Here are 11 crystals that contain rubidium. For each one the table gives the density, volume per atom, effective hole mass and formation energy. These are calculated values, from PBEsol runs in GPAW.

| crystal | structure | density (g/cm³) | volume per atom (Å³) | hole mass (mₑ) | formation energy (eV/atom) |
|---|---|---|---|---|---|
| Rb2K2Al3GaH16 | C2/m | 2.4 | 11.8 | 0.64 | -0.142 |
| Rb3SiH7 | P4/mbm | 2.9 | 15.2 | 0.93 | -0.209 |
| RbTiCuN2 | P-4m2 | 4.6 | 16.4 | 1.39 | -0.601 |
| Rb2B2SeS5 | P2_1 | 3.1 | 23.4 | 1.28 | -0.738 |
| Rb2Se3 | Cmc2_1 | 4.2 | 32.0 | 1.29 | -0.798 |
| RbAgCl2 | P-3m1 | 4.2 | 26.2 | 1.40 | -1.143 |
| CsRbTlSbCl6 | F-43m | 3.6 | 34.5 | 0.12 | -1.403 |
| Cs5RbI6 | P-3m1 | 3.8 | 54.6 | 1.18 | -1.708 |
| Cs3RbBa4I12 | Pm | 4.5 | 47.4 | 1.02 | -1.908 |
| Rb2TaNbO6 | Pm | 6.8 | 13.3 | 1.65 | -2.593 |
| Cs5RbF6 | P-3m1 | 4.6 | 25.7 | 2.57 | -2.653 |

Crystals with a higher density tend to have a larger effective hole mass as well. The rule is not strict. CsRbTlSbCl6 and Rb3SiH7 break the pattern. With 3.6 g/cm³ against 2.9 g/cm³, CsRbTlSbCl6 has the higher density. Its effective hole mass of 0.12 mₑ is smaller than the 0.93 mₑ of Rb3SiH7. Cs3RbBa4I12 and Rb2B2SeS5 also break the pattern. Cs3RbBa4I12 has the higher density, at 4.5 g/cm³ against 3.1 g/cm³. Yet its effective hole mass is smaller: 1.02 mₑ against 1.28 mₑ. Of all the crystals here, Cs5RbF6 has the largest effective hole mass: 2.57 mₑ. At the other end sits CsRbTlSbCl6, with 0.12 mₑ.